Table of mean nearest-neighbour distance, density and minimum direct gap for crystals that contain carbon

This table covers 9 crystals that contain carbon. Listed are mean nearest-neighbour distance, density and minimum direct gap, calculated at the PBEsol level with VASP 6.6.1. Mean atomic mass comes directly from the chemical formula, not from the calculations.

```
crystal           mean atomic mass (u)  mean nearest-neighbour distance (Å)  density (g/cm³)  minimum direct gap (eV)
CO2 (P4_32_12)                    14.7                                 1.37              3.2                      6.7
K2MgC2O6 (R-3m)                   20.2                                 1.63              2.8                      4.0
K2CO3 (P2_1/c)                    23.0                                 1.77              2.4                      3.8
TiCO4 (P6_3mc)                    20.6                                 1.45              2.1                      3.5
Si2SnCO8 (P-4m2)                  26.2                                 1.53              2.5                      3.2
MgCd2C3N6 (C2/m)                  30.8                                 1.50              4.1                      2.6
CuCNO (R3m)                       26.4                                 1.35              3.7                      2.0
Si2C3 (I-4m2)                     18.4                                 1.81              3.3                      1.4
Se2C (C222_1)                     56.7                                 1.99              4.6                      0.8
```

Of all entries, Se2C shows the highest density and TiCO4 the lowest: 4.6 g/cm³ against 2.1 g/cm³. Density generally runs against minimum direct gap: crystals whose minimum direct gap is larger mostly have a lower density. The tendency does not hold for CO2 and TiCO4. With minimum direct gap values of 6.7 eV and 3.5 eV, the density of CO2 is higher: 3.2 g/cm³ against 2.1 g/cm³. Mean density is 2.8 g/cm³ for the 6 crystals that contain oxygen and 4.0 g/cm³ for the rest.